# Films that contain iodine and their minimum direct gap, electron affinity and mean nearest-neighbour distance

We calculated the minimum direct gap, electron affinity and mean nearest-neighbour distance of 12 films that contain iodine with PBE. The runs were done in GPAW 26.7.0. The table shows the results.

```
crystal          crystal structure                     film  minimum direct gap (eV)  electron affinity (eV)  mean nearest-neighbour distance (Å)
Cs2SnI6(111)                 Fm-3m                    7.0 Å                     0.71                   5.066                                3.154
LiGaAsI(11-20)                 R3m                    8.3 Å                     1.37                   3.718                                2.559
CuI(10-10)                wurtzite                   11.1 Å                     1.43                   3.257                                2.585
Na3I2Cl(11-20)               P-3m1                    6.6 Å                     3.09                   2.462                                2.985
SrI2(100)                     Pnma                   12.6 Å                     3.89                   2.428                                3.341
KInI2(010)                       –   12 Å, K at the surface                     1.45                   2.351                                3.351
CsRbI2(110)                      –  11 Å, Rb at the surface                     3.34                   1.945                                3.700
RbNaICl(110)                  P4mm                    9.7 Å                     3.96                   1.870                                2.953
Cs2RbKI4(11-20)                  –   11 Å, K at the surface                     3.43                   1.850                                3.607
RbKIBr(110)                 P4/mmm                   10.6 Å                     4.01                   1.736                                3.499
CsI(110)                 CsCl type                   16.5 Å                     3.36                   1.590                                3.999
Rb2KI3(001)                      –  11 Å, Rb at the surface                     3.92                   1.563                                3.594
```

The largest value of the minimum direct gap is 4.01 eV, for RbKIBr(110). The smallest is 0.71 eV, for Cs2SnI6(111). The electron affinity and the minimum direct gap tend to move in opposite directions. A larger electron affinity mostly goes with a smaller minimum direct gap. Compare RbNaICl(110) and CsI(110). RbNaICl(110) has a larger electron affinity, 1.870 eV against 1.590 eV. Yet its minimum direct gap is larger, 3.96 eV against 3.36 eV. Split the table into the 5 crystals that contain rubidium and the rest. The mean minimum direct gap is 3.73 eV for the first group and 2.19 eV for the second.